## Bulk modulus, density, formation energy and shear modulus of crystals that contain manganese

The table below lists the bulk modulus, density, formation energy and shear modulus of 8 crystals that contain manganese, calculated with MACE-MPA-0 in MACE.

| crystal | structure | bulk modulus (GPa) | density (g/cm³) | formation energy (eV/atom) | shear modulus (GPa) |
|---|---|---|---|---|---|
| MnCd5Te4Se2 | Cm | 37.4 | 5.27 | −0.4938 | 13 |
| MnIn2AgSeS3 | Cm | 44.3 | 4.56 | −0.4466 | 11 |
| Ti2MnFe9N3 | P-3m1 | 190.4 | 7.17 | −0.2142 | 84 |
| MnCoTeSe | P3m1 | 63.1 | 7.13 | −0.1646 | 28 |
| MnFeNi5Pd | Immm | 193.3 | 8.86 | −0.0782 | 93 |
| MnNi | CsCl type | 159.3 | 7.47 | −0.0719 | 67 |
| MnCo | CsCl type | 179.6 | 7.96 | −0.0613 | 105 |
| MnCoCuPd | Pmm2 | 145.7 | 8.90 | 0.0384 | 66 |

Of the crystals in the table, MnCoCuPd has the highest density, 8.90 g/cm³, and MnIn2AgSeS3 the lowest, 4.56 g/cm³. In most cases, a crystal with a higher formation energy also has a higher density, though this should be read as a tendency rather than a strict rule.

Looking closely, MnIn2AgSeS3 and MnCd5Te4Se2 do not fit the pattern. The formation energy is −0.4466 eV/atom for MnIn2AgSeS3 and −0.4938 eV/atom for MnCd5Te4Se2, while the density is 4.56 g/cm³ for MnIn2AgSeS3 and 5.27 g/cm³ for MnCd5Te4Se2, so the density of MnIn2AgSeS3 is lower. Splitting the table into the 3 crystals that contain selenium and those that do not, we find mean values of the density of 5.65 g/cm³ and 8.07 g/cm³ respectively.